## Sheets that contain manganese and their calculated electron affinity and net spin moment per atom

For 10 sheets that contain manganese, the electron affinity and net spin moment per atom given below were obtained from rev-vdW-DF2 calculations performed in VASP.

| crystal | form | electron affinity (eV) | net moment per atom (μB) |
|---|---|---|---|
| MnPtS4 | 2 layers | 5.830 | 0.500 |
| MnGeCl6 | single layer | 5.619 | 0.625 |
| MnSnCl6 | single layer | 5.404 | 0.625 |
| MnNiP2S6 | single layer | 5.324 | 0.700 |
| TiMnI6 | single layer | 5.318 | 0.625 |
| MnBi2S4 | 2 layers | 4.886 | 0.714 |
| MnZnBr4 | single layer | 4.747 | 0.833 |
| MnCdCl4 | single layer | 4.676 | 0.833 |
| MnI2 | 3 layers | 4.628 | 1.667 |
| MnH2O2 | 3 layers | 2.003 | 1.000 |

In most cases, the electron affinity is smaller where the net spin moment per atom is larger. MnNiP2S6 and TiMnI6 run counter to this trend. The net spin moment per atom is 0.700 μB for MnNiP2S6 and 0.625 μB for TiMnI6, whereas the electron affinity is 5.324 eV and 5.318 eV, so that the electron affinity of MnNiP2S6 is larger despite its larger net spin moment per atom. The net spin moment per atom ranges from 0.500 μB for MnPtS4 to 1.667 μB for MnI2.